Here are 12 films with (010) faces, with their mean nearest-neighbour distance, surface energy and work function as calculated with PBE using GPAW.

```
crystal        crystal structure    film  mean nearest-neighbour distance (Å)  surface energy (J/m²)  work function (eV)
WMoC(010)                 Pna2_1   6.1 Å                                 2.08                  3.109                4.26
Ti2NbN3(010)                Immm   8.6 Å                                 2.09                  1.281                2.84
Ru2AsP(010)               Pmc2_1   6.5 Å                                 2.26                  1.886                4.17
FeCo(010)                   Cmmm  12.1 Å                                 2.43                  2.282                4.87
HfTiSi4(010)                Amm2   3.6 Å                                 2.44                  1.931                4.52
NiCu4Ag(010)                  Cm   3.7 Å                                 2.49                  1.365                4.67
AlAu(010)                 P2_1/m   7.0 Å                                 2.55                  0.992                4.23
VWSi2Ge2(010)               Cmmm  12.0 Å                                 2.58                  1.650                4.45
TaNbGa6(010)                C2/m   3.8 Å                                 2.59                  1.455                4.23
InCuTe2(010)                C2/m   6.2 Å                                 2.73                  0.327                4.49
Al3Ga(010)                  C2/m  14.6 Å                                 2.81                  0.803                4.12
ZrSn2(010)                  Fddd   7.3 Å                                 2.97                  0.999                4.32
```

Looking at mean nearest-neighbour distance alone, ZrSn2(010) leads with 2.97 Å, and WMoC(010) trails with 2.08 Å. By and large, the higher the surface energy, the smaller the mean nearest-neighbour distance. HfTiSi4(010) and Ti2NbN3(010) go against this tendency. HfTiSi4(010) has the higher surface energy (1.931 J/m² against 1.281 J/m²), yet its mean nearest-neighbour distance is larger than that of Ti2NbN3(010): 2.44 Å compared with 2.09 Å.